Band gap and volume per atom for a set of crystals of space group R32

For 8 crystals of space group R32, the band gap and volume per atom were calculated with PBEsol using VASP 6.6.1 and are given below.

```
crystal    band gap (eV)  volume per atom (Å³)
AlIn3O6             1.73                11.644
CuSiO3              0.00                 8.750
SrSc2TiO6           2.27                12.461
CaZrFe2O6           0.00                10.223
Sc2PbB2O7           4.11                16.647
ScBiO3              2.15                13.874
RbLiNb2O6           1.74                12.306
LaFe2SbO6           0.00                11.041
```

The 3 crystals that contain scandium have a mean band gap of 2.84 eV, against 0.69 eV for the remaining ones. As a rule, crystals whose band gap is larger also have a larger volume per atom. The tendency is not followed by SrSc2TiO6 and ScBiO3. Although the band gap of SrSc2TiO6 is larger (2.27 eV against 2.15 eV), its volume per atom is smaller than that of ScBiO3 (12.461 Å³ against 13.874 Å³).